Survey of Debye temperature, maximum zone-centre phonon frequency without LO shift and Young's modulus in crystals of three elements

The table lists the Debye temperature, maximum zone-centre phonon frequency without LO shift and Young's modulus of 9 crystals of three elements, calculated with PBE in VASP 6.6.1.

```
crystal          structure  elastic Debye temperature (K)  max. phonon at Γ, no LO shift (cm⁻¹)  Young's modulus (GPa)
ZrTaC2              P4/mmm                            635                                616.84                 482.55
Nb4CN3                Cmmm                            650                                679.86                 390.17
Si2SnC3               Imm2                            777                                808.85                 336.89
SiPbO3    cubic perovskite                            544                                524.41                 291.39
VRuSi2              P4/mmm                            447                                363.82                 178.52
YPO4              I4_1/amd                            552                               1002.61                 158.17
Al2SbAs              P-4m2                            323                                348.06                  83.77
Hf2In2O7              C2/m                            262                                887.52                  71.42
AlInBi2               P3m1                            162                                261.43                  42.96
```

Where the Debye temperature is higher, the Young's modulus is mostly higher too. An exception is Si2SnC3. With a higher Debye temperature than ZrTaC2 (777 K and 635 K), it has the lower Young's modulus (336.89 GPa and 482.55 GPa).